## Minimum direct gaps in crystals of two elements

Below are minimum direct gaps for 7 crystals of two elements. The values come from PBE calculations run in GPAW 26.7.0. These calculations used structures already relaxed with rVV10. The formula alone gives the mean atomic mass. It is not an output of the calculations.

```
crystal  structure  mean atomic mass (u)  minimum direct gap (eV)
AlN          P-6m2                    20                     2.07
GeS           Pnma                    52                     1.33
MoSe2          R3m                    85                     1.34
MoSe2     P6_3/mmc                    85                     1.28
WSe2      P6_3/mmc                   114                     1.40
MoTe2     P6_3/mmc                   117                     0.90
WTe2      P6_3/mmc                   146                     0.90
```

Mean atomic mass and minimum direct gap tend to move in opposite directions. A higher mean atomic mass usually comes with a smaller minimum direct gap. The tendency does not always hold. For WSe2, the mean atomic mass is higher than for GeS (114 u against 52 u), and still its minimum direct gap is larger (1.40 eV against 1.33 eV).